## Crystals that contain oxygen: mean nearest-neighbour distance, elastic constant C12, Young's modulus and elastic constant C44

For 9 crystals that contain oxygen, mean nearest-neighbour distance, elastic constant C12, Young's modulus and elastic constant C44 were calculated with rigid-ion Morse using LAMMPS. The results are tabulated below.

| crystal | structure | mean nearest-neighbour distance (Å) | C12 (GPa) | Young's modulus (GPa) | C44 (GPa) |
|---|---|---|---|---|---|
| Mg3ZnGe2O8 | P-3m1 | 1.819 | 89 | 98 | 53 |
| GeO2 | Fd-3m | 1.717 | 105 | 91 | 51 |
| Zn4SiGeO8 | I-4 | 1.747 | 109 | 113 | 69 |
| MgZn4O5 | R3m | 1.964 | 118 | 100 | 31 |
| ZrO2 | fluorite | 2.205 | 118 | 412 | 111 |
| SrSc2TiO6 | R3 | 2.038 | 121 | 189 | 70 |
| Mg4Ti2SiGeO12 | R3 | 1.876 | 144 | 213 | 59 |
| TiO2 | P4_2/mnm | 1.956 | 160 | 331 | 135 |
| Zr4TiO10 | R-3m | 2.168 | 174 | 358 | 223 |

The largest mean nearest-neighbour distance is found for ZrO2 and the smallest mean nearest-neighbour distance for GeO2, at 2.205 Å and 1.717 Å. Where the mean nearest-neighbour distance is larger, the Young's modulus is mostly higher as well. MgZn4O5 departs from this. Its mean nearest-neighbour distance is larger than that of Mg4Ti2SiGeO12 (1.964 Å against 1.876 Å), yet its Young's modulus is lower (100 GPa against 213 GPa). The mean nearest-neighbour distance is larger for SrSc2TiO6 (2.038 Å) than for TiO2 (1.956 Å), but the Young's modulus is lower for SrSc2TiO6 (189 GPa) than for TiO2 (331 GPa), so this pair is another exception. The mean nearest-neighbour distance of MgZn4O5 (1.964 Å) is close to that of TiO2 (1.956 Å), yet their Young's modulus differs clearly, 100 GPa against 331 GPa.